For 10 crystals of four elements we calculated the volume per atom and maximum atomic spin moment with PBEsol in the unnamed code, and the results are in the table below. Unlike the other columns, the mean atomic mass needs no calculation beyond the formula.

| crystal | structure | volume per atom (Å³) | mean atomic mass (u) | max. spin moment of an atom (μB) |
|---|---|---|---|---|
| Ba2VMnSb4 | I-4m2 | 28.515 | 108.45 | 3.16 |
| LaCeCu2Sn2 | P-3m1 | 23.130 | 107.26 | 0.62 |
| VNiI2F | P2/m | 21.114 | 76.49 | 1.81 |
| SrCeAlO4 | I4mm | 12.179 | 45.53 | 0.84 |
| Ba2AlRuO6 | Fm-3m | 12.091 | 49.87 | 1.46 |
| Ta2NbVO8 | Imm2 | 11.302 | 52.81 | 1.56 |
| MgCoGeO4 | Imma | 10.274 | 31.41 | 2.31 |
| MnCoB2P2 | Pm | 10.184 | 32.91 | 0.56 |
| Ti4CrMoN6 | C2/m | 9.237 | 35.29 | 1.76 |
| LiMg6CrO8 | P4/mmm | 9.171 | 20.80 | 2.31 |

Ba2VMnSb4 comes out with the largest maximum atomic spin moment, at 3.16 μB, while MnCoB2P2 has the smallest maximum atomic spin moment, at 0.56 μB. The maximum atomic spin moment and the mean atomic mass show no obvious trend against each other in this set. Looking at the 3 crystals that contain vanadium, their maximum atomic spin moment averages 2.18 μB. The other crystals average 1.41 μB.